Calculations with r2SCAN in GPAW 26.7.0 gave the mean nearest-neighbour distance and maximum zone-centre phonon frequency without LO shift of 6 crystals of space group P4/mmm that contain copper. The table below shows the results. The column for mean atomic mass is taken from the formula of each crystal. It is not a calculated result.

| crystal | mean nearest-neighbour distance (Å) | mean atomic mass (u) | max. phonon at Γ, no LO shift (cm⁻¹) |
|---|---|---|---|
| CuAgPt2 | 2.7379 | 140 | 203 |
| AlCuPt2 | 2.6499 | 120 | 253 |
| Al2CuPt | 2.6044 | 78 | 319 |
| Al2CuRu | 2.5732 | 55 | 362 |
| Ga2Cu | 2.5161 | 68 | 247 |
| Al2Cu | 2.4967 | 39 | 355 |

Most crystals with a higher maximum zone-centre phonon frequency without LO shift show a lower mean atomic mass. The tendency does not hold for AlCuPt2 and Ga2Cu. The maximum zone-centre phonon frequency without LO shift of AlCuPt2 is higher: 253 cm⁻¹ against 247 cm⁻¹. But its mean atomic mass is higher: 120 u against 68 u. The maximum zone-centre phonon frequency without LO shift of Al2CuRu is 362 cm⁻¹. This is the highest value in the table. The maximum zone-centre phonon frequency without LO shift of CuAgPt2 is the lowest, at 203 cm⁻¹.